Minimum direct gaps of crystals of space group Cmcm

For 7 crystals of space group Cmcm, the minimum direct gaps below were calculated with HSE06@PBE in GPAW. All calculations use structures relaxed earlier with rev-vdW-DF2. No calculation enters the mean atomic mass, which follows from the formula.

```
crystal  minimum direct gap (eV)  mean atomic mass (u)
InCl                         1.9                 75.13
SnSe                         0.6                 98.84
Sn2O3                        2.8                 57.08
AlB2As3                      1.1                 45.56
Sn3SO6                       3.5                 48.42
TlCl                         3.0                119.91
AgCl                         3.4                 71.66
```

Sn3SO6 has the largest minimum direct gap in the table (3.5 eV), and SnSe has the smallest (0.6 eV). Knowing the minimum direct gap of a crystal in this table says little about its mean atomic mass.